### Calculated band gap and effective hole mass of crystals of three elements

For 6 crystals of three elements, band gap and effective hole mass were computed at the LDA level using Quantum ESPRESSO and are summarized in the table. Input structures were relaxed with rVV10 in a separate step. Mean atomic masses are derived from the formulae and do not result from the calculations.

```
crystal            band gap (eV)  mean atomic mass (u)  hole mass (mₑ)
Ge4Se3S (R3m)               0.39                  69.9            0.19
Ge4SeS3 (R3m)               0.46                  58.2            0.39
Sc2Ge2Te5 (P-3m1)           0.66                  97.0            0.78
Ge2SeS (Pmn2_1)             0.95                  64.1            0.36
SrSnO2 (P4mm)               1.24                  59.6            0.67
CaSnO2 (P4mm)               1.37                  47.7            1.18
```

The effective hole mass of CaSnO2, 1.18 mₑ, is the maximum of the set. The minimum, 0.19 mₑ, belongs to Ge4Se3S. In most cases the effective hole mass is larger where the band gap is larger. Compared with Ge4SeS3, Ge2SeS has a larger band gap (0.95 eV against 0.46 eV), while its effective hole mass is smaller (0.36 mₑ against 0.39 mₑ). Averaged over the 3 crystals that contain sulfur, the effective hole mass is 0.31 mₑ. The other crystals average 0.88 mₑ.